**Maximum zone-centre phonon frequency without LO shift, mean nearest-neighbour distance and band gap across crystals that contain iodine**

The table below lists maximum zone-centre phonon frequency without LO shift, mean nearest-neighbour distance and band gap for 12 crystals that contain iodine. These are calculated values, obtained with PBE+D3 using SIESTA 5.4.2. The mean atomic mass column comes from the chemical formula alone, not from the calculations. One thing to be aware of is that PBE+D3 band gaps are usually smaller than measured band gaps. One caveat: whether all of these crystals can be made is not something this kind of calculation answers, and some exist only on paper.

| crystal | mean atomic mass (u) | max. phonon at Γ, no LO shift (cm⁻¹) | mean nearest-neighbour distance (Å) | band gap (eV) |
|---|---|---|---|---|
| NaI (rock salt) | 75 | 124.7 | 3.20 | 3.9 |
| Na6CdI8 (Fm-3m) | 84 | 216.1 | 3.12 | 2.5 |
| MgHgI4 (P-4m2) | 122 | 318.9 | 2.82 | 2.0 |
| Bi2IBrO2 (P4mm) | 109 | 437.9 | 2.69 | 1.5 |
| Mg2PI (R3m) | 52 | 401.4 | 2.56 | 1.2 |
| Sb2IBrO2 (P4mm) | 80 | 445.4 | 2.62 | 1.1 |
| Ag2IBr (P4/nmm) | 106 | 136.4 | 2.86 | 1.0 |
| InAgI4 (P2/m) | 122 | 153.3 | 2.97 | 0.5 |
| As2IBrO2 (P4mm) | 65 | 459.1 | 2.48 | 0.3 |
| Cs2AgSbI6 (P4/mmm) | 126 | 129.5 | 3.24 | 0.0 |
| In2IBrO2 (P4mm) | 78 | 554.5 | 2.56 | 0.0 |
| Cs2InCuI6 (Fm-3m) | 121 | 120.0 | 3.14 | 0.0 |

The band gap increases step by step along As2IBrO2 0.3 eV, Sb2IBrO2 1.1 eV, Bi2IBrO2 1.5 eV, where one element goes down the group. In this table there is no clear relation between the band gap and the mean atomic mass. If you take only the 3 crystals that contain indium, their mean band gap is 0.2 eV. For the others it is 1.5 eV.